Density, mean nearest-neighbour distance and minimum direct gap of crystals of four elements

Here are 10 crystals of four elements with their density, mean nearest-neighbour distance and minimum direct gap. The values come from LDA calculations run in SIESTA 5.4.2.

```
crystal              density (g/cm³)  mean nearest-neighbour distance (Å)  minimum direct gap (eV)
LiScCo4Se8 (F-43m)              5.92                               2.3788                    0.425
InCuPI (I2_12_12_1)             5.41                               2.4038                    0.523
NaLiBi2O6 (R3)                  7.26                               2.1074                    0.628
Al3Ga3P5N (Pmm2)                3.45                               2.2694                    1.109
WMoSe3S (P3m1)                  8.02                               2.4870                    1.130
ScInCu2O4 (P-3m1)               5.73                               1.8833                    1.214
MgIn4CdS8 (F-43m)               4.54                               2.5181                    1.528
ZnBeTeSe (Pmm2)                 5.45                               2.4588                    1.640
CaZr2PbO6 (I-42m)               6.65                               2.1623                    3.314
Ca2GeSnF8 (P4mm)                4.49                               2.1549                    3.644
```

There is no clear trend linking density to minimum direct gap among these crystals. Al3Ga3P5N and WMoSe3S have nearly the same minimum direct gap (1.109 eV and 1.130 eV) but clearly different values of density: 3.45 g/cm³ and 8.02 g/cm³.

Calculations like these don't tell us whether all of these crystals can actually be made. Some of them exist only on paper.